**Calculated densities of states near the Fermi level of crystals that contain vanadium**

The table lists the densities of states near the Fermi level of 9 crystals that contain vanadium, as calculated with PBEsol in SIESTA. All crystal structures had first been relaxed with r2SCAN before the values were calculated. The mean atomic mass is not a result of the calculations but follows directly from the formula.

```
crystal            DOS within 0.2 eV of the Fermi level (states/eV per atom)  mean atomic mass (u)
V3Au (Cu3Au type)                                                      1.666                 87.45
V2O3 (R-3c)                                                            0.978                 29.98
NbVSi2 (R-3m)                                                          0.835                 50.00
V3GeN (Cmcm)                                                           0.768                 47.89
HfTi2VN4 (Pmm2)                                                        0.543                 47.65
VMo3N4 (P-3m1)                                                         0.428                 49.35
Ti3VC2N2 (R3m)                                                         0.419                 30.82
VAu3O4 (I-42m)                                                         0.371                 88.23
Zr3VC2N2 (R3m)                                                         0.357                 47.08
```

Among the crystals listed, V3Au has the highest density of states near the Fermi level, at 1.666 states/eV per atom, and Zr3VC2N2 the lowest, at 0.357 states/eV per atom. For these crystals, the mean atomic mass cannot be judged from the density of states near the Fermi level, as no clear trend is seen. The 5 crystals that contain nitrogen have a mean density of states near the Fermi level of 0.503 states/eV per atom, the others one of 0.962 states/eV per atom.